Calculated density of states near the Fermi level, degree of spin polarisation near the Fermi level and maximum atomic spin moment for crystals of space group Cmmm

I ran PBEsol calculations in Quantum ESPRESSO 7.5 for 11 crystals of space group Cmmm. The table gives their density of states near the Fermi level, degree of spin polarisation near the Fermi level and maximum atomic spin moment.

```json
[
  {"crystal": "Ni3Ag", "DOS within 0.2 eV of the Fermi level (states/eV per atom)": 1.480, "degree of spin polarisation (%)": 74.16, "max. spin moment of an atom (μB)": 0.59},
  {"crystal": "NbMn", "DOS within 0.2 eV of the Fermi level (states/eV per atom)": 1.100, "degree of spin polarisation (%)": 34.77, "max. spin moment of an atom (μB)": 0.73},
  {"crystal": "VWO4", "DOS within 0.2 eV of the Fermi level (states/eV per atom)": 0.552, "degree of spin polarisation (%)": 16.52, "max. spin moment of an atom (μB)": 0.91},
  {"crystal": "Hf2TiVN4", "DOS within 0.2 eV of the Fermi level (states/eV per atom)": 0.424, "degree of spin polarisation (%)": 6.78, "max. spin moment of an atom (μB)": 0.94},
  {"crystal": "HfVSe4", "DOS within 0.2 eV of the Fermi level (states/eV per atom)": 0.650, "degree of spin polarisation (%)": 82.78, "max. spin moment of an atom (μB)": 1.22},
  {"crystal": "CoNi3", "DOS within 0.2 eV of the Fermi level (states/eV per atom)": 1.344, "degree of spin polarisation (%)": 77.40, "max. spin moment of an atom (μB)": 1.75},
  {"crystal": "NbCrSe4", "DOS within 0.2 eV of the Fermi level (states/eV per atom)": 0.539, "degree of spin polarisation (%)": 30.17, "max. spin moment of an atom (μB)": 2.31},
  {"crystal": "Fe4Co2NiPt", "DOS within 0.2 eV of the Fermi level (states/eV per atom)": 1.003, "degree of spin polarisation (%)": 62.17, "max. spin moment of an atom (μB)": 2.67},
  {"crystal": "Mn4Zn5Ni", "DOS within 0.2 eV of the Fermi level (states/eV per atom)": 0.604, "degree of spin polarisation (%)": 51.56, "max. spin moment of an atom (μB)": 2.72},
  {"crystal": "FeNi2Pt", "DOS within 0.2 eV of the Fermi level (states/eV per atom)": 1.016, "degree of spin polarisation (%)": 60.37, "max. spin moment of an atom (μB)": 2.95},
  {"crystal": "FePt3", "DOS within 0.2 eV of the Fermi level (states/eV per atom)": 0.969, "degree of spin polarisation (%)": 33.38, "max. spin moment of an atom (μB)": 3.16}
]
```

The density of states near the Fermi level of Ni3Ag is the highest here, 1.480 states/eV per atom. The density of states near the Fermi level of Hf2TiVN4 is the lowest, 0.424 states/eV per atom. Crystals with a higher density of states near the Fermi level mostly have a higher degree of spin polarisation near the Fermi level as well. It is a tendency, not a strict rule. NbMn and HfVSe4 go against this. NbMn has the higher density of states near the Fermi level, 1.100 states/eV per atom against 0.650 states/eV per atom. Yet its degree of spin polarisation near the Fermi level is lower, 34.77 % against 82.78 %. For the 3 crystals that contain vanadium, I get a mean density of states near the Fermi level of 0.542 states/eV per atom. The remaining ones give 1.007 states/eV per atom.